## Calculated maximum shift of a host atom and gap between filled and empty levels for point defects in crystals that contain zinc

For this exercise we calculated the maximum shift of a host atom and gap between filled and empty levels of 10 point defects in crystals that contain zinc with PBEsol, using VASP, and collected the results in the table.

| crystal | crystal structure | defect | max. shift of a host atom (Å) | gap between filled and empty levels (eV) |
|---|---|---|---|---|
| Zn3SeS2 | R3m | S vacancy (site 4 of 4), cell of 35 atoms | 0.562 | 1.41 |
| ZnCr2O4 | spinel | O vacancy, cell of 27 atoms | 0.388 | 0.72 |
| Zn2TeS | R3m | Zn vacancy (next to 3 S and 1 Te), cell of 27 atoms | 0.279 | 0.00 |
| Zn5Te3Se2 | R3m | Zn vacancy (site 1 of 5), cell of 29 atoms | 0.275 | 0.00 |
| MgZn3Se2S2 | Amm2 | Se-on-Mg antisite, cell of 32 atoms | 0.198 | 0.93 |
| Li4Zn4As3P | P-43m | Zn vacancy, cell of 23 atoms | 0.153 | 0.00 |
| ZnCoSiO4 | Imma | Co-on-Si antisite, cell of 28 atoms | 0.136 | 0.00 |
| ZnGeN2 | P3m1 | Zn vacancy, cell of 35 atoms | 0.096 | 0.00 |
| MgZnSi2O6 | R3 | Zn-on-Mg antisite, cell of 40 atoms | 0.024 | 4.41 |
| MgZnCd2O4 | Pm | Mg-on-Zn antisite, cell of 32 atoms | 0.022 | 0.62 |

We looked for a link between the gap between filled and empty levels and the maximum shift of a host atom in this table and found none that is clear. The maximum shift of a host atom is largest for the S vacancy in Zn3SeS2, at 0.562 Å, and smallest for the Mg-on-Zn antisite in MgZnCd2O4, at 0.022 Å. If we take only the 3 crystals that contain sulfur, we find a mean maximum shift of a host atom of 0.346 Å, compared with 0.156 Å for all others.